The values in the table are not measured but calculated: maximum atomic spin moment, gap between filled and empty levels and distance to the site's neighbours for 16 cadmium-doped crystals, obtained with PBEsol in GPAW.

| crystal | crystal structure | defect | max. spin moment of an atom (μB) | gap between filled and empty levels (eV) | mean distance to neighbours (Å) |
|---|---|---|---|---|---|
| AlN | zinc blende | Cd-doped, cell of 54 atoms | 0.07 | 0.000 | 2.142 |
| AlS | – | Cd-doped, sheet, cell of 36 atoms | 0.09 | 0.429 | 2.547 |
| Ga4Se3S | – | Cd-doped, sheet, cell of 32 atoms | 0.10 | 0.123 | 2.597 |
| In2O3 | R-3c | Cd-doped, cell of 30 atoms | 0.10 | 0.000 | 2.258 |
| GaS | – | Cd-doped, sheet, cell of 36 atoms | 0.10 | 0.174 | 2.516 |
| LaYAl2O6 | R32 | Cd-doped, cell of 40 atoms | 0.12 | 0.000 | 2.144 |
| Sr3AlO4F | I4/mcm | Cd-doped, cell of 36 atoms | 0.12 | 0.146 | 2.083 |
| TaBO4 | I4_1/amd | Cd-doped, cell of 36 atoms | 0.15 | 0.031 | 2.059 |
| Ga2TeS2 | I4_1md | Cd-doped, cell of 30 atoms | 0.17 | 0.000 | 2.593 |
| Cu3AgI4 | P-43m | Cd-doped, cell of 32 atoms | 0.17 | 0.000 | 2.967 |
| AlF3 | Cmcm | Cd-doped, cell of 24 atoms | 0.18 | 0.000 | 2.115 |
| MgAl2H8 | – | Cd-doped, sheet, cell of 44 atoms | 0.20 | 1.465 | 1.787 |
| CsLi2Cl3 | Cmcm | Cd-doped, cell of 24 atoms | 0.20 | 0.352 | 2.734 |
| LiCl | R-3m | Cd-doped, +1% biaxial strain in the (111) plane, cell of 32 atoms | 0.26 | 0.021 | 2.766 |
| TlGeF3 | – | Cd-doped, sheet, cell of 20 atoms | 0.27 | 0.537 | 2.848 |
| CoCO3 | R-3c | Cd-doped, cell of 40 atoms | 2.54 | 0.136 | 2.243 |

For this set, the maximum atomic spin moment and the gap between filled and empty levels appear to be unrelated. Looking down the maximum atomic spin moment column, the largest value belongs to Cd-doped CoCO3 (2.54 μB) and the smallest to Cd-doped AlN (0.07 μB).